Computed work function, mean nearest-neighbour distance and density of states near the Fermi level for a set of sheets that contain sulfur

For each of 7 sheets that contain sulfur, we calculated the work function, mean nearest-neighbour distance and density of states near the Fermi level with LDA, using GPAW, and the results are collected in the table below.

```
crystal                     form  work function (eV)  mean nearest-neighbour distance (Å)  DOS within 0.2 eV of the Fermi level (states/eV per atom)
NbS2         parallel, S over Nb               6.318                               2.4432                                                       0.82
MoSnS4              single layer               5.896                               2.4127                                                       0.41
TiSnSeS3            single layer               6.172                               2.4550                                                       0.19
TiVP2S6             single layer               4.477                               2.1248                                                       0.33
VSnS4               single layer               6.034                               2.3722                                                       0.53
VS2                     2 layers               5.758                               2.3072                                                       0.65
TaS2      turned 180°, S over Ta               6.196                               2.4425                                                       0.74
```

- TiSnSeS3 stands out with the largest mean nearest-neighbour distance in the table (2.4550 Å), while the smallest mean nearest-neighbour distance belongs to TiVP2S6 (2.1248 Å).
- A larger work function and a larger mean nearest-neighbour distance tend to go together in these crystals, even if not every crystal fits the pattern.
- Look at NbS2 and TiSnSeS3 to see that the rule is not strict: NbS2 has a larger work function (6.318 eV against 6.172 eV), but a smaller mean nearest-neighbour distance (2.4432 Å against 2.4550 Å).